Here we compare 10 films with (101) faces by their mean nearest-neighbour distance, work function and density of states near the Fermi level. All values come from calculations with PBE in SIESTA 5.4.2.

```
crystal         crystal structure                     film  mean nearest-neighbour distance (Å)  work function (eV)  DOS within 0.2 eV of the Fermi level (states/eV per atom)
TlNi2SeS(101)                   –   7 Å, Se at the surface                                 2.40               4.389                                                      1.208
TlNi2S2(101)                    –    7 Å, S at the surface                                 2.38               4.489                                                      1.101
TiCu(101)                  P4/nmm                    8.3 Å                                 2.58               3.826                                                      1.010
SrFe2BiAs(101)                  –   8 Å, Bi at the surface                                 2.60               4.091                                                      0.911
Fe3Ni5Pt2(101)                  –  10 Å, Pt at the surface                                 2.47               5.279                                                      0.846
BaNi2P2(101)               I4/mmm                    7.5 Å                                 2.43               3.799                                                      0.827
SrNi2Ge2(101)              I4/mmm                   11.5 Å                                 2.49               4.175                                                      0.710
SrNi2As2(101)              I4/mmm                   11.6 Å                                 2.50               4.353                                                      0.701
CuO(101)                 P4_2/mmc                   12.6 Å                                 1.92               5.587                                                      0.604
Zn2Hg3(101)                     –  12 Å, Zn at the surface                                 2.93               3.298                                                      0.244
```

The smallest mean nearest-neighbour distance belongs to CuO(101) (1.92 Å), the largest mean nearest-neighbour distance to Zn2Hg3(101) (2.93 Å). As a rule, the mean nearest-neighbour distance is smaller where the work function is larger. SrNi2As2(101) runs against this tendency: its work function is larger than that of BaNi2P2(101) (4.353 eV against 3.799 eV), yet its mean nearest-neighbour distance is larger (2.50 Å against 2.43 Å).